Transverse speed of sound, mean nearest-neighbour distance, shear modulus and Poisson's ratio of crystals of space group Pmmm that contain germanium

For 13 crystals of space group Pmmm that contain germanium, the transverse speed of sound, mean nearest-neighbour distance, shear modulus and Poisson's ratio were calculated with PET-OMat-S in UPET 0.3.1, and the results are collected below.

| crystal | transverse speed of sound (km/s) | mean nearest-neighbour distance (Å) | shear modulus (GPa) | Poisson's ratio |
|---|---|---|---|---|
| HfSi2GeO8 | 4.5 | 1.8611 | 124.83 | 0.27 |
| WSi2GeO8 | 4.3 | 1.8490 | 116.48 | 0.28 |
| Mn3Fe3Ge2 | 3.2 | 2.4661 | 87.71 | 0.31 |
| Ta4Si3Ge | 2.6 | 2.6030 | 76.55 | 0.30 |
| Al3Co4Ge | 3.1 | 2.4546 | 67.23 | 0.33 |
| Ta3Ge5 | 2.4 | 2.6524 | 62.69 | 0.30 |
| W2SiGe | 2.1 | 2.5871 | 57.77 | 0.37 |
| V2GeSn | 2.6 | 2.6650 | 50.29 | 0.32 |
| TiNbGe2 | 2.6 | 2.6535 | 49.59 | 0.33 |
| V2GePb | 2.1 | 2.7075 | 40.53 | 0.34 |
| ZrTiSiGe | 2.2 | 2.7003 | 28.93 | 0.38 |
| LiLaGeP2 | 2.4 | 2.6235 | 28.15 | 0.30 |
| CsGeI2Cl | 1.4 | 3.0897 | 8.73 | 0.29 |

Crystals with a higher shear modulus tend to have a higher transverse speed of sound as well. Not every pair fits, however. Compared with LiLaGeP2, W2SiGe has the higher shear modulus, 57.77 GPa against 28.15 GPa, and still its transverse speed of sound of 2.1 km/s is lower than the 2.4 km/s of LiLaGeP2. Of the crystals in the table, HfSi2GeO8 has the highest transverse speed of sound, at 4.5 km/s, while CsGeI2Cl has the lowest, at 1.4 km/s.